### Table of volume per atom and Debye temperature for crystals that contain zirconium

Below you'll find 15 crystals that contain zirconium with their volume per atom and Debye temperature. These are calculated values. The method was r2SCAN, run in VASP 6.6.1. Whether every crystal here can be made is a separate question. These calculations do not answer it, and some of the crystals exist only on paper.

| crystal | volume per atom (Å³) | elastic Debye temperature (K) |
|---|---|---|
| Rb2ZrCl6 (Fm-3m) | 29.41 | 174.5 |
| ZrSiSe4 (I4_1/amd) | 24.99 | 303.6 |
| ZrAl (P4/mmm) | 19.20 | 426.6 |
| ZrNiSn (half-Heusler) | 19.06 | 397.7 |
| ZrSiSe (P4/nmm) | 18.61 | 392.5 |
| ZrMo2 (cubic Laves) | 18.29 | 336.8 |
| ZrPdSi (Pnma) | 16.43 | 467.2 |
| ZrPtSi (Pnma) | 16.36 | 417.5 |
| ZrNiSi (Pnma) | 14.85 | 539.9 |
| SrZrO3 (Pnma) | 13.93 | 560.5 |
| ZrTiPb2O6 (P4/mmm) | 13.37 | 477.7 |
| Zr2CN (Pmmm) | 12.60 | 722.7 |
| ZrTiCN (P4/mmm) | 11.39 | 816.3 |
| ZrHfSiGeO8 (I-4m2) | 11.25 | 605.9 |
| Zr2AlB6 (R-3m) | 9.80 | 934.9 |

Zr2AlB6 has the highest Debye temperature in the table, at 934.9 K. Rb2ZrCl6 has the lowest, at 174.5 K. Crystals with a larger volume per atom mostly have a lower Debye temperature. It is a tendency, not a strict rule. Against this, ZrAl has a larger volume per atom than ZrMo2 (19.20 Å³ against 18.29 Å³). Its Debye temperature, 426.6 K, is higher than that of ZrMo2, 336.8 K. The series ZrNiSi 539.9 K, ZrPdSi 467.2 K, ZrPtSi 417.5 K changes only one element, down the periodic table. The Debye temperature falls throughout.